### Table of maximum shift of a host atom and maximum gap near the Fermi level, point defects in crystals that contain indium

For 12 point defects in crystals that contain indium, maximum shift of a host atom and maximum gap near the Fermi level were calculated with PBEsol, using VASP. The results are tabulated below.

| crystal | crystal structure | defect | max. shift of a host atom (Å) | max. gap near the Fermi level (eV) |
|---|---|---|---|---|
| AlGa2In2P5 | Cm | P vacancy (next to 1 Al, 2 Ga and 1 In), cell of 29 atoms | 0.830 | 0.55 |
| InCuO2 | R-3m | Cu vacancy, cell of 27 atoms | 0.097 | 0.82 |
| AlGaInN3 | P3m1 | N vacancy (next to 3 Ga and 1 In), cell of 23 atoms | 0.289 | 0.85 |
| Sc2InN3 | Immm | N vacancy (site 1 of 2), +2.4% biaxial strain in the (001) plane, cell of 29 atoms | 0.164 | 0.89 |
| ScAl2In3N6 | P3m1 | N vacancy (site 6 of 6), cell of 35 atoms | 0.158 | 1.41 |
| AlGaIn2O6 | R3 | Al-on-In antisite (site 1 of 2), cell of 40 atoms | 0.235 | 2.13 |
| Al2GaIn3N6 | P3m1 | In-on-Al antisite (site 2 of 2), cell of 36 atoms | 0.216 | 0.25 |
| GaInP2 | Pm | Ga-on-In antisite (site 1 of 3), cell of 24 atoms | 0.157 | 0.75 |
| ScInN2 | Pmm2 | N vacancy (site 2 of 6), cell of 23 atoms | 0.133 | 0.86 |
| AlInCu2O4 | P2/m | In-on-Al antisite, cell of 32 atoms | 0.229 | 0.96 |
| Al3GaIn2N6 | Cm | N vacancy (site 1 of 6), cell of 35 atoms | 0.251 | 2.16 |
| MnAlInO4 | Imma | O vacancy (next to 2 Al, 1 In and 1 Mn), cell of 27 atoms | 0.728 | 1.09 |

Sorting by maximum shift of a host atom gives no recognisable pattern in maximum gap near the Fermi level.